### Calculated lattice parameter a and density for crystals of space group R-3 that contain selenium

The table below lists the lattice parameter a and density of 13 crystals of space group R-3 that contain selenium, calculated with MACE-MPA-0 in MACE.

| crystal | a (Å) | density (g/cm³) |
|---|---|---|
| ZnGeSe3 | 6.5191 | 5.0 |
| AlGaSe3 | 6.5141 | 5.0 |
| NaMo6Se8 | 9.7057 | 6.3 |
| FeMo6Se8 | 9.7507 | 6.8 |
| MnMo6Se8 | 9.6138 | 6.9 |
| NiMo6Se8 | 9.8143 | 6.9 |
| CoMo6Se8 | 9.6924 | 6.9 |
| LaMo6Se8 | 9.6244 | 6.9 |
| Ni5CuSe6 | 6.4509 | 7.2 |
| Pd3PtSe8 | 8.8232 | 7.8 |
| IrRu3Se8 | 8.5173 | 8.6 |
| Ir3Se8 | 8.5874 | 9.0 |
| Ir3RuSe8 | 8.5592 | 9.8 |

Plotting the lattice parameter a against the density for these entries gives no recognizable trend. At one end of the lattice parameter a range stands NiMo6Se8 with 9.8143 Å. At the other end stands Ni5CuSe6 with 6.4509 Å.